**Calculated elastic constant C33 and bulk modulus of crystals that contain oxygen**

We calculated the elastic constant C33 and bulk modulus of 10 crystals that contain oxygen using PBEsol as implemented in Quantum ESPRESSO. The table below collects the values. The mean atomic mass in the table was not a result of the calculations. It followed directly from the chemical formula.

```
crystal  structure  C33 (GPa)  mean atomic mass (u)  bulk modulus (GPa)
RbClO4    P4_2/nmc       33.4                    31                  14
RbO2        I4/mmm       81.3                    39                  26
NaSbO3         R-3       88.2                    39                  78
CaTeO4      I4_1/a      129.3                    39                  85
GeSb2O6      P-31m      111.0                    46                 110
InCuO2        R-3m      343.5                    53                 137
Al3InO6        R-3      301.2                    29                 171
WO3         P4/nmm      230.8                    58                 184
ZnGeO3         R-3      263.6                    37                 186
IrO2        rutile      661.6                    75                 299
```

Where the bulk modulus was higher, the elastic constant C33 was usually higher too. Not every pair followed this tendency. WO3 had the higher bulk modulus (184 GPa against 137 GPa for InCuO2), yet its elastic constant C33 was lower: 230.8 GPa against 343.5 GPa.